## Calculated density, mean nearest-neighbour distance and density of states near the Fermi level for crystals that contain selenium

For 6 crystals that contain selenium, the table gives the density, mean nearest-neighbour distance and density of states near the Fermi level as calculated with PBE in CP2K 2026.2.

| crystal | density (g/cm³) | mean nearest-neighbour distance (Å) | DOS within 0.2 eV of the Fermi level (states/eV per atom) |
|---|---|---|---|
| NbSeF2 (P4/mmm) | 4.10 | 2.1704 | 0.53 |
| Cu5Se2S3 (R3m) | 4.95 | 2.2816 | 0.87 |
| KNi2Se2 (I4/mmm) | 5.03 | 2.5999 | 1.25 |
| Cd4SeS3 (C2/m) | 5.93 | 2.7535 | 0.07 |
| CdPb2SeS2 (I4/mmm) | 7.08 | 2.8283 | 0.02 |
| Y4Se3 (R-3m) | 5.41 | 2.8672 | 0.59 |

The density and the mean nearest-neighbour distance mostly go up together in this table. Compare Cd4SeS3 and Y4Se3. The density of Cd4SeS3 is higher, 5.93 g/cm³ against 5.41 g/cm³, but its mean nearest-neighbour distance is smaller: 2.7535 Å against 2.8672 Å.